**Density, volume per atom and formation energy of crystals that contain cobalt**

We calculate the density, volume per atom and formation energy of 7 crystals that contain cobalt with PBE, running GPAW 26.7.0, and collect the results in this table. Unlike the other columns, the mean atomic mass follows from the formula rather than from the calculations. The volumes here come from PBE, which usually makes them slightly larger than measured. The densities are therefore slightly too low.

```
crystal     structure  mean atomic mass (u)  density (g/cm³)  volume per atom (Å³)  formation energy (eV/atom)
BaCoSnTe4         I-4                   118              5.4                36.063                       -0.43
FeCo2Si       Heusler                    50              7.5                11.200                       -0.34
Co2SiGe        P4/mmm                    55              7.7                11.762                       -0.22
AlCo2Ru       Heusler                    61              8.1                12.546                       -0.15
CoNi2Sn6       I4/mmm                    99              8.0                20.379                       -0.14
Co3Rh      Cu3Au type                    70              9.7                11.995                        0.05
Co3Cu          P4/mmm                    60              8.9                11.262                        0.09
```

The data show a tendency for the volume per atom to follow the mean atomic mass, so crystals with a higher mean atomic mass mostly show a larger volume per atom. Co3Rh and AlCo2Ru run against this tendency: Co3Rh has the higher mean atomic mass (70 u against 61 u), yet its volume per atom is smaller (11.995 Å³ against 12.546 Å³). At 36.063 Å³, the volume per atom of BaCoSnTe4 is the largest in the table. FeCo2Si sits at the other end with 11.200 Å³.